Table of volume per atom, minimum direct gap, effective hole mass and formation energy for crystals that contain arsenic

For 8 crystals that contain arsenic, the volume per atom, minimum direct gap, effective hole mass and formation energy were calculated with r2SCAN. The calculations were run in the unnamed plane-wave code, and the results are collected in the table.

```
crystal               volume per atom (Å³)  minimum direct gap (eV)  hole mass (mₑ)  formation energy (eV/atom)
B3SbAsP (P3m1)                      14.446                      1.6           0.236                       0.025
MgBeSi2As4 (I-4)                    21.154                      1.5           0.271                      -0.317
Cd2Si2AsP3 (C2)                     21.878                      1.5           0.259                      -0.267
GaIn2AsP2 (Cc)                      24.598                      1.0           0.161                      -0.407
Al3SbAs2 (Pm)                       24.936                      1.3           0.262                      -0.481
Al2SbAs (R3m)                       26.087                      1.1           0.256                      -0.409
Ba2ZnAsN (P2_1/m)                   26.152                      1.0           0.315                      -0.941
MgSnAsP (I2_12_12_1)                26.282                      1.4           0.269                      -0.415
```

Formation energy and volume per atom tend to run in opposite directions: where the formation energy is higher, the volume per atom is mostly smaller. This does not hold for every pair. Cd2Si2AsP3 has a higher formation energy than MgBeSi2As4 (-0.267 eV/atom against -0.317 eV/atom), but a larger volume per atom (21.878 Å³ against 21.154 Å³). The volume per atom of MgSnAsP, 26.282 Å³, is the largest value in the table. At the other end, 14.446 Å³ is obtained for B3SbAsP.